# Calculated substitution energy, distance to the site's neighbours and change in volume per atom for nitrogen-doped crystals

The table lists substitution energy, distance to the site's neighbours and change in volume per atom for 7 nitrogen-doped crystals. All values were calculated with PET-OMAD-S in UPET.

| crystal | crystal structure | defect | substitution energy (eV) | mean distance to neighbours (Å) | change in volume (%) |
|---|---|---|---|---|---|
| TaSiC2 | R3m | N-doped, cell of 28 atoms | −1.51 | 1.973 | −0.9 |
| Si3Ge2C | P3m1 | N-doped, +2.25% biaxial strain in the (0001) plane, cell of 24 atoms | −1.79 | 1.677 | 0.1 |
| Cu2GeTeS2 | Imm2 | N-doped, cell of 30 atoms | 1.76 | 1.903 | −3.3 |
| In2TeC | R3m | N-doped, cell of 28 atoms | −1.47 | 2.291 | −0.2 |
| Cu3AsS4 | Pmn2_1 | N-doped, cell of 32 atoms | 1.74 | 1.917 | −3.1 |
| SiC | R3m | N-doped, cell of 40 atoms | −1.45 | 1.915 | −0.5 |
| Si4GeC3 | P-4m2 | N-doped, cell of 32 atoms | −0.31 | 1.944 | −0.4 |

The highest substitution energy belongs to N-doped Cu2GeTeS2, at 1.76 eV. The lowest belongs to N-doped Si3Ge2C, at −1.79 eV. Sorting by change in volume per atom roughly reverses the order by substitution energy. The crystals with a larger change in volume per atom mostly show a lower substitution energy. Compare N-doped Si4GeC3 with N-doped TaSiC2. The change in volume per atom of N-doped Si4GeC3 is larger, at −0.4 % against −0.9 %. The substitution energy of N-doped Si4GeC3 is higher, at −0.31 eV against −1.51 eV. This breaks the trend. Split the table by whether the crystals contain silicon. The 4 that do average −1.26 eV in substitution energy. The rest average 0.68 eV. All defects are in the neutral state. Energies are given for exchange of atoms with the pure elements.